# Computed elastic constant C12, shear modulus and elastic constant C33 for crystals of space group R3

Here we report calculated elastic constant C12, shear modulus and elastic constant C33 for 19 crystals of space group R3. All values come from MACE-MPA-0 calculations run in MACE.

```
crystal     C12 (GPa)  shear modulus (GPa)  C33 (GPa)
Cr3ReSi4        126.2               124.52        379
Cr3FeSi4        102.5               106.24        269
Ni3SO6          171.5                96.68        360
Co6NiPtSi8      164.5                95.23        372
Co3MoGe4         95.2                77.56        300
Co3PdSi3Ge      143.9                76.89        333
AlIn3O6         138.8                75.54        234
HfZnCdSnO6      139.4                74.27        225
Zr3Si3N8         79.9                65.49        261
Al4CuPt3        139.3                62.34        250
Sc2SnPbO6       121.0                54.87        186
LiCuIr2O6       168.0                53.87        165
LiTiSnBiO6       92.9                51.75        170
GaCuSn2O6       143.0                50.74        198
Sc2TiBiO6       124.3                49.38        181
AlGaBi2O6       111.4                48.71        188
TiCd2GeO6       130.2                46.25        201
InFeBi2O6       107.1                37.44        126
TiFe2BiO6       104.2                32.43        160
```

Crystals with a higher elastic constant C33 mostly show a higher shear modulus too, although not every pair need follow this. One departure concerns TiCd2GeO6 and LiCuIr2O6. With 201 GPa, TiCd2GeO6 has a higher elastic constant C33 than LiCuIr2O6 with 165 GPa, but its shear modulus is lower: 46.25 GPa compared with 53.87 GPa. The mean elastic constant C33 is 335 GPa among the 3 entries that contain cobalt and 222 GPa among those that do not. Of all the entries, Cr3ReSi4 reaches the highest elastic constant C33 (379 GPa), while InFeBi2O6 has the lowest elastic constant C33 (126 GPa).

Calculations of this kind do not tell us whether all of these crystals can be made, and some of them exist only on paper.